**Table: distance to the site's neighbours, maximum gap near the Fermi level and substitution energy of point defects in crystals that contain oxygen**

This table collects calculated distance to the site's neighbours, maximum gap near the Fermi level and substitution energy for 18 point defects in crystals that contain oxygen. The calculations used r2SCAN+rVV10 and were carried out in the unnamed code.

| crystal | crystal structure | defect | mean distance to neighbours (Å) | max. gap near the Fermi level (eV) | substitution energy (eV) |
|---|---|---|---|---|---|
| ScTaO4 | P2/c | Y-doped, cell of 24 atoms | 2.2371 | 4.7 | -0.117 |
| La2O3 | P-3m1 | Sc-doped, cell of 45 atoms | 2.5256 | 4.2 | 0.364 |
| Ba2CaWO6 | I4/m | K-doped, cell of 30 atoms | 3.0051 | 3.3 | 4.822 |
| TiZnO3 | R3c | Cd-doped, cell of 40 atoms | 2.2827 | 3.2 | 0.890 |
| LiO | P6_3/mmc | Na-doped, cell of 72 atoms | 2.2234 | 2.8 | 0.896 |
| TiAl2O5 | Cmcm | S-doped, cell of 48 atoms | 2.2463 | 2.7 | 4.836 |
| BaCaTi2O6 | Amm2 | Sr-doped, cell of 40 atoms | 2.7819 | 2.5 | -0.243 |
| BaTiO3 | R3m | H-doped, cell of 35 atoms | 2.1696 | 2.3 | 4.394 |
| BaSrTi2O6 | P4mm | Pb-doped, cell of 40 atoms | 2.7925 | 2.2 | 4.678 |
| ZrSiO4 | I4_1/amd | Cr-doped, cell of 48 atoms | 1.7383 | 1.8 | 3.635 |
| Ba3MoO6 | C2/m | Pb-doped, cell of 40 atoms | 2.4945 | 1.6 | 3.593 |
| PbO | P6_3mc | Sb-doped, cell of 32 atoms | 2.0724 | 1.5 | 0.816 |
| AlAgO2 | Pna2_1 | Pb-doped, cell of 32 atoms | 2.1464 | 1.3 | 7.020 |
| In2O3 | R3m | Ce-doped, cell of 35 atoms | 2.1730 | 1.3 | -3.734 |
| Cd2SnO4 | Pbam | Ge-doped, cell of 28 atoms | 1.9448 | 1.2 | 0.383 |
| GeNi2O4 | spinel | H-doped, cell of 28 atoms | 1.5824 | 1.1 | 3.962 |
| Ta2O5 | Cmmm | Ru-doped, cell of 28 atoms | 1.9411 | 0.9 | 8.053 |
| InAgO2 | R-3m | Ge-doped, cell of 28 atoms | 1.9356 | 0.5 | 0.576 |

Ranked by maximum gap near the Fermi level, the crystals largely follow the same ranking in distance to the site's neighbours, but the match is not exact. Compare Y-doped ScTaO4 and Pb-doped BaSrTi2O6: the maximum gap near the Fermi level is 4.7 eV for Y-doped ScTaO4 and 2.2 eV for Pb-doped BaSrTi2O6, so Y-doped ScTaO4 has the larger maximum gap near the Fermi level. Its distance to the site's neighbours is nevertheless smaller, at 2.2371 Å against 2.7925 Å. Y-doped ScTaO4 shows the largest maximum gap near the Fermi level in the table (4.7 eV). The smallest maximum gap near the Fermi level belongs to Ge-doped InAgO2 (0.5 eV). Defect energies are given for neutral defects, with atoms exchanged with the pure elements.